For 8 point defects in crystals that contain vanadium, gap between filled and empty levels and maximum atomic spin moment were calculated with r2SCAN in VASP 6.6.1. The table sums up what came out.

\begin{tabular}{lrrrr}
\hline
crystal & crystal structure & defect & gap between filled and empty levels (eV) & max. spin moment of an atom (μB) \\
\hline
Ba3V2O8 & R-3m & Zr-doped, cell of 26 atoms & 0.7 & 0.370 \\
BiVO4 & I4\_1/amd & 12.5\% W & 0.5 & 0.856 \\
LiVPO5 & Pnma & Zn-doped, cell of 32 atoms & 0.0 & 1.304 \\
HfVO4 & P2\_1 & Li interstitial, cell of 25 atoms & 0.2 & 1.423 \\
HfTi2VO8 & Pm & O vacancy (site 4 of 8), cell of 23 atoms & 0.1 & 1.719 \\
Li6VCl8 & Fm-3m & Li vacancy, cell of 29 atoms & 0.0 & 2.286 \\
Mg2VO3 & Immm & V vacancy, cell of 47 atoms & 0.0 & 2.522 \\
VCrO4 & Cmcm & 16.7\% Hf & 0.0 & 2.778 \\
\hline
\end{tabular}

In most cases a larger maximum atomic spin moment goes along with a smaller gap between filled and empty levels. The trend breaks for the O vacancy in HfTi2VO8 and Zn-doped LiVPO5. With 1.719 μB against 1.304 μB, the maximum atomic spin moment of the O vacancy in HfTi2VO8 is larger, while its gap between filled and empty levels of 0.1 eV is larger than the 0.0 eV of Zn-doped LiVPO5.